### Mean nearest-neighbour distance and formation energy for a set of crystals of space group P3_121 that contain oxygen

The following table gives calculated values for 8 crystals of space group P3_121 that contain oxygen: the mean nearest-neighbour distance and formation energy, obtained with SevenNet-l3i5 in SevenNet.

```json
[
  {"crystal": "GaBiO4", "mean nearest-neighbour distance (Å)": 1.89, "formation energy (eV/atom)": -0.9998},
  {"crystal": "GaSbO4", "mean nearest-neighbour distance (Å)": 1.86, "formation energy (eV/atom)": -1.3941},
  {"crystal": "GaAsO4", "mean nearest-neighbour distance (Å)": 1.74, "formation energy (eV/atom)": -1.4748},
  {"crystal": "GeO2", "mean nearest-neighbour distance (Å)": 1.76, "formation energy (eV/atom)": -1.6145},
  {"crystal": "GaPO4", "mean nearest-neighbour distance (Å)": 1.60, "formation energy (eV/atom)": -2.1194},
  {"crystal": "SiO2", "mean nearest-neighbour distance (Å)": 1.63, "formation energy (eV/atom)": -2.7921},
  {"crystal": "TiO2", "mean nearest-neighbour distance (Å)": 1.82, "formation energy (eV/atom)": -3.0089},
  {"crystal": "HfO2", "mean nearest-neighbour distance (Å)": 1.95, "formation energy (eV/atom)": -3.2754}
]
```

With -0.9998 eV/atom, the formation energy of GaBiO4 is the highest in the table. The formation energy of HfO2, -3.2754 eV/atom, is the lowest. Comparing the mean nearest-neighbour distance with the formation energy, no clear pattern appears in these data. Along the series GaPO4 -2.1194 eV/atom, GaAsO4 -1.4748 eV/atom, GaSbO4 -1.3941 eV/atom, GaBiO4 -0.9998 eV/atom, where one element moves down its group, the formation energy rises at each step.